Computed work function and density of states near the Fermi level for a set of films with (001) faces

The following table collects work function and density of states near the Fermi level for 7 films with (001) faces. These are calculated values, obtained with PBE using VASP.

| crystal | crystal structure | film | work function (eV) | DOS within 0.2 eV of the Fermi level (states/eV per atom) |
|---|---|---|---|---|
| HfTi4N5(001) | I4/m | 4.3 Å | 2.545 | 0.5 |
| Fe(001) | bcc | 21.3 Å | 3.880 | 1.1 |
| Al6Co(001) | – | 13 Å, Al at the surface | 4.034 | 0.4 |
| Ga4Au3Sn8(001) | – | 10 Å, Ga at the surface | 4.047 | 0.5 |
| Ta2NbGe6(001) | – | 14 Å, Ta at the surface | 4.374 | 0.7 |
| ScP(001) | rock salt | 15.9 Å | 4.414 | 0.1 |
| HfNi4As2(001) | – | 8 Å, Ni at the surface | 4.578 | 0.8 |

The work function of HfNi4As2(001), 4.578 eV, is the largest in the table, while that of HfTi4N5(001), 2.545 eV, is the smallest. No clear connection between the density of states near the Fermi level and the work function can be seen among the crystals listed.